The table below lists the change in volume per atom and distance to the site's neighbours of 13 point defects in crystals that contain gallium. All values were calculated with GFN1-xTB in tblite 0.8.0.

| crystal | crystal structure | defect | change in volume (%) | mean distance to neighbours (Å) |
|---|---|---|---|---|
| Al3Ga2As5 | R3m | Sn-doped, cell of 30 atoms | 1.9 | 2.68 |
| AlGaAsP | R3m | Cd-doped, cell of 28 atoms | 1.6 | 2.67 |
| GaAs | zinc blende | 12.5% Ge | 1.4 | 2.60 |
| Al4Ga3As7 | R3m | Sn-doped, cell of 42 atoms | 1.4 | 2.69 |
| AlGa3As3P | Amm2 | 8.33% Cd | 1.1 | 2.67 |
| Al4GaP5 | Imm2 | Si-doped, cell of 30 atoms | 1.0 | 2.30 |
| Al3GaP4 | P-43m | Hg-doped, cell of 32 atoms | 0.9 | 2.64 |
| Al6GaP7 | Cm | Hg-doped, cell of 42 atoms | 0.9 | 2.65 |
| Ga2AsP | P-4m2 | 6.25% Si, +1% biaxial strain in the (001) plane | 0.5 | 2.32 |
| GaAlP2 | Cm | Ge-doped, cell of 24 atoms | 0.4 | 2.53 |
| Al2GaP3 | Cm | 12.5% Zn | 0.2 | 2.53 |
| Ga2O3 | C2/m | Al-doped, cell of 30 atoms | −0.2 | 1.82 |
| Ga3AlAs4 | Pmm2 | 16.7% Si | −0.5 | 2.37 |

Of the crystals in the table, Sn-doped Al3Ga2As5 has the largest change in volume per atom, at 1.9 %, and Ga3AlAs4 with 16.7% Si has the smallest, at −0.5 %. The change in volume per atom and the distance to the site's neighbours mostly move in the same direction. A crystal with a larger change in volume per atom usually also has a larger distance to the site's neighbours. Comparing Si-doped Al4GaP5 with Ge-doped GaAlP2 shows an exception. The change in volume per atom of Si-doped Al4GaP5 is larger (1.0 % against 0.4 %), while its distance to the site's neighbours is smaller (2.30 Å against 2.53 Å).